The table lists the calculated lattice parameter a, formation energy and band gap of 10 crystals of space group Imma, obtained with LDA in the unnamed code.

| crystal | a (Å) | formation energy (eV/atom) | band gap (eV) |
|---|---|---|---|
| BaZrTi2O7 | 6.8506 | -3.395 | 2.46 |
| BaHfTi2O7 | 6.8141 | -3.392 | 2.57 |
| LaYI2O2 | 5.6128 | -3.137 | 3.41 |
| BaTi2SnO7 | 6.8378 | -2.870 | 1.14 |
| RbVCrO6 | 6.7875 | -2.182 | 0.72 |
| BaPbO3 | 5.9555 | -2.026 | 0.30 |
| RbVMnO6 | 6.7189 | -1.985 | 0.00 |
| RbVFeO6 | 6.6823 | -1.827 | 0.00 |
| CoNi3Si8 | 5.3073 | -0.537 | 0.00 |
| MnNiS2 | 6.6456 | -0.412 | 0.00 |

The 3 crystals that contain titanium have a mean band gap of 2.06 eV, the others one of 0.63 eV. Crystals with a larger band gap tend to have a lower formation energy. Against this tendency, LaYI2O2 has a larger band gap than BaZrTi2O7 (3.41 eV and 2.46 eV) and still a higher formation energy (-3.137 eV/atom and -3.395 eV/atom).